## Densities of states near the Fermi level for crystals that contain palladium

For 9 crystals that contain palladium I ran revPBE calculations in GPAW. The table gives the resulting densities of states near the Fermi level. All structures had been relaxed with PBEsol first. The mean atomic mass follows from the formula alone.

```
crystal,structure,DOS within 0.2 eV of the Fermi level (states/eV per atom),mean atomic mass (u)
AuPdSn8,C222,0.377,125.3
Li4NiPdAs4,C2/m,0.191,49.3
Pd2Pt,P-3m1,1.865,136.0
Cu2AgPd,P4/mmm,0.284,85.3
Pd3Pt2IrSi3,Pm,0.248,109.5
Pd2Pt2Si3Ge,Pm,0.240,95.0
Pd2SiGe,Pmn2_1,0.245,78.4
NiPd3Pt2Si3,Pm,0.213,94.7
Na4NiPdAs4,C2/m,0.166,55.7
```

Where the density of states near the Fermi level is higher, the mean atomic mass is mostly higher as well. One exception: Cu2AgPd has a higher density of states near the Fermi level than Pd2Pt2Si3Ge, 0.284 states/eV per atom against 0.240 states/eV per atom, but its mean atomic mass is lower, 85.3 u against 95.0 u. The density of states near the Fermi level ranges from 0.166 states/eV per atom for Na4NiPdAs4 to 1.865 states/eV per atom for Pd2Pt.